**Results for films that contain silicon: work function and mean nearest-neighbour distance**

This entry gives the calculated work function and mean nearest-neighbour distance for 13 films that contain silicon, obtained with PBE in Quantum ESPRESSO 7.5.

```
crystal          crystal structure                    film  work function (eV)  mean nearest-neighbour distance (Å)
WSi2(101)                   I4/mmm                   6.0 Å                4.99                                 2.55
RuSi(110)                CsCl type                  16.6 Å                4.94                                 2.50
WSiC2(11-20)                   R3m                   4.7 Å                4.59                                 1.88
Ru2SiGe(100)                  P2_1                   9.6 Å                4.58                                 2.45
CoSi(001)                    P2_13                   6.7 Å                4.57                                 2.30
WMoSi4(010)                      –  8 Å, Si at the surface                4.43                                 2.54
TiTaSiGe(010)                   Cm                   7.1 Å                4.25                                 2.52
TiSiGe(010)                   Imm2                   8.7 Å                4.23                                 2.66
TiNbSi2Ge2(100)                 C2                   8.6 Å                4.22                                 2.60
MnCoSi(100)                   Pnma                  11.4 Å                4.08                                 2.32
NbSiC2(11-20)                  R3m                   9.6 Å                3.95                                 1.92
TiSi2(001)                    Fddd                   6.4 Å                3.79                                 2.54
SrPtSi(001)                  P2_13                   9.8 Å                3.34                                 2.59
```

The table places TiSiGe(010) at the top in mean nearest-neighbour distance with 2.66 Å and WSiC2(11-20) at the bottom with 1.88 Å. The table reveals no clear link between the mean nearest-neighbour distance and the work function. TiNbSi2Ge2(100) and SrPtSi(001) have nearly the same mean nearest-neighbour distance (2.60 Å and 2.59 Å) but clearly different work functions (4.22 eV and 3.34 eV).